# The Poisson's ratio, static permittivity, estimated Vickers hardness and transverse speed of sound of crystals of space group Cm

For this part of the work we calculated the Poisson's ratio, static permittivity, estimated Vickers hardness and transverse speed of sound of 12 crystals of space group Cm, using PBEsol as implemented in the unnamed code, and the results are collected in the table below.

| crystal | Poisson's ratio | static relative permittivity | estimated Vickers hardness (GPa) | transverse speed of sound (km/s) |
|---|---|---|---|---|
| B2PN | 0.15 | 9.16 | 33 | 8.2 |
| AlB5As2P4 | 0.18 | 10.53 | 17 | 5.5 |
| Al4GaInN6 | 0.27 | 9.67 | 15 | 4.7 |
| GaBP2 | 0.21 | 11.83 | 13 | 4.7 |
| Ga5BP6 | 0.23 | 12.66 | 9 | 3.9 |
| Ga4AsP3 | 0.24 | 13.30 | 8 | 3.4 |
| Al3Ga2InP6 | 0.27 | 11.68 | 7 | 3.6 |
| Al4AsP3 | 0.27 | 10.78 | 7 | 4.0 |
| Al5GaAs3P3 | 0.27 | 11.46 | 7 | 3.6 |
| AlGaInP3 | 0.27 | 12.37 | 6 | 3.3 |
| Al3GaIn2P6 | 0.28 | 11.91 | 6 | 3.4 |
| Al2InAsP2 | 0.28 | 12.01 | 6 | 3.2 |

The highest static permittivity in the table belongs to Ga4AsP3 (13.30), and the lowest to B2PN (9.16). As the transverse speed of sound becomes higher, the static permittivity generally becomes lower, though a few crystals may depart from this pattern. The comparison between Ga5BP6 and Al3GaIn2P6 runs the other way. Although the transverse speed of sound of Ga5BP6 is higher, at 3.9 km/s against 3.4 km/s, its static permittivity is higher, at 12.66 against 11.91. A further exception appears in the comparison of Ga4AsP3 with Al2InAsP2, where the higher transverse speed of sound belongs to Ga4AsP3 (3.4 km/s as opposed to 3.2 km/s) even though the static permittivity of Ga4AsP3, 13.30, is higher than that of Al2InAsP2, 12.01. The 8 crystals that contain gallium have a mean static permittivity of 11.86, against 10.62 for the remaining ones.